Films with (110) faces: ionisation energy, electron affinity and minimum direct gap

Using VASP 6.6.1, the ionisation energy, electron affinity and minimum direct gap were calculated at the r2SCAN+rVV10 level for 8 films with (110) faces, and the values are summarised in the following table. Structural relaxation had been performed separately, using PBE, before the properties were calculated.

| crystal | crystal structure | film | ionisation energy (eV) | electron affinity (eV) | minimum direct gap (eV) |
|---|---|---|---|---|---|
| Y2Sc2InN5(110) | I4/mmm | 4.7 Å | 3.445 | 2.8 | 0.615 |
| TiC(110) | zinc blende | 11.7 Å | 3.705 | 3.4 | 0.511 |
| C(110) | diamond | 3.8 Å, H-capped | 3.962 | 0.8 | 3.169 |
| SiO2(110) | C222_1 | 4.4 Å | 8.736 | 2.6 | 6.159 |
| AlAs(110) | zinc blende | 10.1 Å | 5.635 | 4.5 | 1.577 |
| YScN2(110) | P4/mmm | 9.5 Å | 3.359 | 2.9 | 0.500 |
| RbKAu2(110) | Heusler | 14.5 Å | 3.610 | 2.8 | 0.871 |
| BSb(110) | zinc blende | 7.5 Å | 4.950 | 4.6 | 1.147 |

In general, the ionisation energy tends to be higher where the minimum direct gap is larger. This tendency is not without exceptions. Y2Sc2InN5(110) has a larger minimum direct gap than TiC(110) (0.615 eV against 0.511 eV), yet its ionisation energy is lower (3.445 eV against 3.705 eV).